Elastic constant C12, mean nearest-neighbour distance, maximum zone-centre phonon frequency without LO shift and elastic constant C11 for a set of crystals that contain platinum

In this exercise we examine 21 crystals that contain platinum. The table reports their elastic constant C12, mean nearest-neighbour distance, maximum zone-centre phonon frequency without LO shift and elastic constant C11, each calculated with EAM as implemented in LAMMPS 22 Jul 2025.

| crystal | structure | C12 (GPa) | mean nearest-neighbour distance (Å) | max. phonon at Γ, no LO shift (cm⁻¹) | C11 (GPa) |
|---|---|---|---|---|---|
| AlCu2Pt | R-3m | 105.6 | 2.53 | 295 | 195.0 |
| Fe5Pd4Pt | P4/mmm | 110.8 | 2.64 | 242 | 278.2 |
| NiCu2Pt | R3m | 113.6 | 2.54 | 277 | 224.3 |
| AlPt | CsCl type | 122.7 | 2.72 | 199 | 46.7 |
| TiPtMo2 | P4_2/mmc | 124.1 | 2.60 | 464 | 348.4 |
| TaAlCuPt | F-43m | 124.6 | 2.72 | 220 | 99.0 |
| FePt2Mo | P4/mmm | 127.6 | 2.66 | 214 | 317.0 |
| Fe2NiPt | R-3m | 130.2 | 2.52 | 278 | 258.7 |
| Fe6AuPt | P4/mmm | 133.6 | 2.58 | 243 | 165.7 |
| CoCu9Pt2 | P4/mmm | 135.0 | 2.54 | 285 | 188.8 |
| Ni4Pt | R-3m | 137.8 | 2.49 | 303 | 289.6 |
| CoNiPt | I4mm | 138.9 | 2.50 | 273 | 291.0 |
| FeCoNiPt | P4/mmm | 140.5 | 2.48 | 296 | 250.9 |
| CoPt | P4/mmm | 165.9 | 2.62 | 245 | 346.4 |
| Co2NiPt | I4/mmm | 174.4 | 2.55 | 280 | 232.3 |
| NiPdPt | P3m1 | 181.0 | 2.60 | 240 | 320.5 |
| Pd2Pt3 | I4/mmm | 192.8 | 2.75 | 193 | 353.7 |
| FePd2Pt | Heusler | 193.7 | 2.61 | 220 | 174.2 |
| Ni3PdPt4 | P4mm | 196.7 | 2.58 | 246 | 291.0 |
| Pd5Pt3 | R-3m | 217.4 | 2.74 | 229 | 361.4 |
| NiPt3 | Cu3Au type | 231.6 | 2.70 | 200 | 332.8 |

The largest mean nearest-neighbour distance in the table belongs to Pd2Pt3 (2.75 Å), the smallest to FeCoNiPt (2.48 Å). A higher maximum zone-centre phonon frequency without LO shift is generally accompanied by a smaller mean nearest-neighbour distance in this table. One exception is TiPtMo2. Its maximum zone-centre phonon frequency without LO shift of 464 cm⁻¹ exceeds the 273 cm⁻¹ of CoNiPt, while its mean nearest-neighbour distance, at 2.60 Å, is larger than that of CoNiPt, at 2.50 Å.